Using PBEsol in GPAW with local orbitals, we computed the electron affinity and minimum direct gap of 8 films with (11-20) faces. The table summarizes what came out. The structures used here were first relaxed with r2SCAN. The tabulated values were then calculated on those fixed structures.

```
crystal	crystal structure	film	electron affinity (eV)	minimum direct gap (eV)
Li2HCl(11-20)	R-3m	5.0 Å	1.483	3.314
Zn2BeS3(11-20)	P3m1	7.3 Å	3.272	2.994
ZnHgTeSe(11-20)	P3m1	4.3 Å	3.497	2.122
SiGe(11-20)	wurtzite	9.8 Å, H-capped	3.079	1.828
YTeCl(11-20)	P6_3mc	6.4 Å	3.407	1.473
MgHgSe2(11-20)	R3m	6.4 Å	4.229	1.421
HgCdTe2(11-20)	P3m1	11.5 Å	4.193	0.945
GeSn2Te2Se(11-20)	P3m1	6.4 Å	4.039	0.934
```

Sorting by electron affinity and by minimum direct gap gives broadly opposite orders, since crystals with a larger electron affinity tend to have a smaller minimum direct gap. A counterexample: MgHgSe2(11-20) (electron affinity 4.229 eV, minimum direct gap 1.421 eV) and GeSn2Te2Se(11-20) (electron affinity 4.039 eV, minimum direct gap 0.934 eV). The electron affinity of MgHgSe2(11-20) is larger, yet its minimum direct gap is larger. Splitting the table by whether the crystals contain mercury gives a mean electron affinity of 3.973 eV for those 3 crystals and 3.056 eV for the rest.